# A table of band gap and lattice parameter a for crystals of space group R3c that contain oxygen

Below are the band gap and lattice parameter a of 8 crystals of space group R3c that contain oxygen, obtained from LDA calculations in GPAW.

```
crystal,band gap (eV),a (Å)
ScGaO3,4.01,5.137
LuAlO3,5.28,5.179
NaSbO3,1.67,5.395
NaBiO3,0.72,5.605
ZnSnO3,1.54,5.210
LiTaO3,3.84,5.093
LiNbO3,3.73,5.073
GaInO3,1.87,5.229
```

At the top of the lattice parameter a scale stands NaBiO3 with 5.605 Å, at the bottom LiNbO3 with 5.073 Å. Ordered by lattice parameter a, the crystals fall roughly into the reverse order of band gap. Compared with LiNbO3, LuAlO3 has a larger lattice parameter a (5.179 Å against 5.073 Å) but a larger band gap (5.28 eV against 3.73 eV), contrary to the trend. Calculated with LDA, band gaps tend to fall short of measured ones.